In this exercise we look at 20 point defects in crystals that contain nitrogen. For each one, the outward shift of the neighbours, maximum shift of a host atom and maximum gap near the Fermi level were calculated with PBEsol, using VASP 6.6.1.

| crystal | crystal structure | defect | mean outward shift of neighbours (Å) | max. shift of a host atom (Å) | max. gap near the Fermi level (eV) |
|---|---|---|---|---|---|
| Al2Ga2InN5 | R3m | N vacancy (site 3 of 5), cell of 29 atoms | −0.03 | 0.0 | 1.101 |
| InN | zinc blende | N vacancy, cell of 31 atoms | −0.05 | 0.0 | 0.940 |
| ScInN2 | P-6m2 | In-on-Sc antisite, cell of 32 atoms | 0.04 | 0.0 | 0.260 |
| GaAl3N4 | Pmn2_1 | Al-on-Ga antisite, cell of 32 atoms | −0.04 | 0.0 | 3.551 |
| Al2GaIn3N6 | P3m1 | Ga-on-Al antisite (site 2 of 2), cell of 36 atoms | 0.05 | 0.1 | 0.547 |
| YSc2AlN4 | R3m | N vacancy (next to 3 Sc and 3 Y), cell of 31 atoms | 0.05 | 0.1 | 0.297 |
| YScAlInN4 | P2/m | Y-on-Sc antisite, cell of 32 atoms | 0.07 | 0.1 | 1.384 |
| Si2GeN4 | P2_1/m | Si-on-Ge antisite, cell of 28 atoms | −0.07 | 0.1 | 3.666 |
| Ca2ZnN2 | I4/mmm | Zn-on-Ca antisite, cell of 25 atoms | −0.07 | 0.1 | 0.658 |
| Si3Ge3N8 | Pm | Ge-on-Si antisite (site 1 of 3), cell of 28 atoms | 0.08 | 0.1 | 3.232 |
| Ge2SiN4 | Cc | Ge-on-Si antisite, cell of 28 atoms | 0.09 | 0.1 | 2.541 |
| ZrHfN2O | Cm | N vacancy (site 4 of 6), cell of 29 atoms | 0.05 | 0.1 | 1.003 |
| YAl2InN4 | P-42m | Y vacancy, cell of 31 atoms | 0.07 | 0.1 | 0.658 |
| AlIn2N3 | P3m1 | N vacancy (site 4 of 6), cell of 35 atoms | 0.19 | 0.2 | 0.400 |
| SiGe3N4O2 | P1 | N vacancy (site 1 of 4), cell of 29 atoms | −0.10 | 0.2 | 1.554 |
| Mg2SiGeN4 | Pc | Mg vacancy (site 1 of 2), cell of 31 atoms | 0.17 | 0.3 | 2.886 |
| Si2N2O | Cmc2_1 | O vacancy, cell of 29 atoms | −0.25 | 0.3 | 4.314 |
| Al3GaB2N6 | P31m | Ga-on-B antisite, cell of 36 atoms | 0.26 | 0.3 | 3.820 |
| Mg2SiSnN4 | Ama2 | Si-on-Sn antisite, cell of 32 atoms | −0.27 | 0.3 | 0.763 |
| Al3AsPN | Imm2 | Al-on-P antisite, cell of 30 atoms | 0.17 | 0.3 | 0.227 |

Reading down the outward shift of the neighbours column, the Ga-on-B antisite in Al3GaB2N6 has the largest value at 0.26 Å, and the Si-on-Sn antisite in Mg2SiSnN4 has the smallest at −0.27 Å. Comparing maximum shift of a host atom with outward shift of the neighbours, we find no clear relation between the two in this table. The 3 crystals that contain oxygen have a mean outward shift of the neighbours of −0.10 Å. For the others, the mean is 0.04 Å.